This table summarizes mean nearest-neighbour distance, density and formation energy of 10 crystals that contain nickel, as computed at the PBE level with VASP. The mean atomic mass is not a calculated result but follows from the formula.

| crystal | structure | mean atomic mass (u) | mean nearest-neighbour distance (Å) | density (g/cm³) | formation energy (eV/atom) |
|---|---|---|---|---|---|
| NiAgMo2 | Pmm2 | 89.6 | 2.6654 | 10.0 | 0.338 |
| MnIn2Ni | P4/mmm | 85.8 | 2.7657 | 8.5 | 0.053 |
| NiCuAg4Sn2 | Pm | 98.9 | 2.8024 | 9.4 | 0.041 |
| Fe4Co3Ni | Cmmm | 57.4 | 2.4581 | 8.3 | −0.023 |
| AlNi2Se2 | I4/mmm | 60.5 | 2.5331 | 5.7 | −0.064 |
| Ni2SiGe | P4/mmm | 54.5 | 2.4779 | 7.1 | −0.210 |
| Ni2Ge | Pnma | 63.3 | 2.3930 | 8.8 | −0.306 |
| CaNi2Ge2 | I4/mmm | 60.5 | 2.5321 | 6.0 | −0.547 |
| TiNiGe | P4/nmm | 59.7 | 2.5067 | 7.0 | −0.628 |
| Ca2VNiO6 | P4/mmm | 28.6 | 2.0053 | 4.4 | −2.218 |

Mean nearest-neighbour distances range from 2.0053 Å for Ca2VNiO6 to 2.8024 Å for NiCuAg4Sn2. Crystals with a higher mean atomic mass tend to have a larger mean nearest-neighbour distance as well. An exception is Ni2Ge, whose mean atomic mass of 63.3 u exceeds that of TiNiGe (59.7 u), yet whose mean nearest-neighbour distance (2.3930 Å) is smaller than that of TiNiGe (2.5067 Å).